For 14 elemental crystals, density and volume per atom were calculated with PBEsol in the unnamed code, and the table gives the results.

```
crystal  structure  density (g/cm³)  volume per atom (Å³)
K             Cmcm              0.9                  72.8
Sn           Im-3m              4.5                  43.8
Yb           Pm-3m              8.4                  34.3
Sn             P-1              7.5                  26.3
Cd           Pm-3m              7.6                  24.6
S              R-3              2.3                  23.6
Se            Pbam              5.7                  22.9
Se           Pm-3n              6.7                  19.6
S         I4_1/amd              3.0                  17.9
Ag        P6_3/mmc             10.7                  16.7
Re           Pm-3m             18.6                  16.6
W             R-3m             19.0                  16.1
Pd             hcp             12.1                  14.6
Ru           Pm-3n             12.2                  13.8
```

Volume per atom ranges from 13.8 Å³ for Ru to 72.8 Å³ for K. A larger volume per atom tends to go with a lower density, with some exceptions.

An exception is Yb. Its volume per atom, 34.3 Å³, is larger than that of S (I4_1/amd), 17.9 Å³, but its density, 8.4 g/cm³, is higher than the 3.0 g/cm³ of S (I4_1/amd). The higher density of Yb compared with S (I4_1/amd), despite its larger volume per atom, comes from heavier atoms: a mean atomic mass of 173.1 u against 32.1 u. For Ag and Re the volumes per atom are nearly equal, 16.7 Å³ and 16.6 Å³, while the densities differ clearly, 10.7 g/cm³ and 18.6 g/cm³.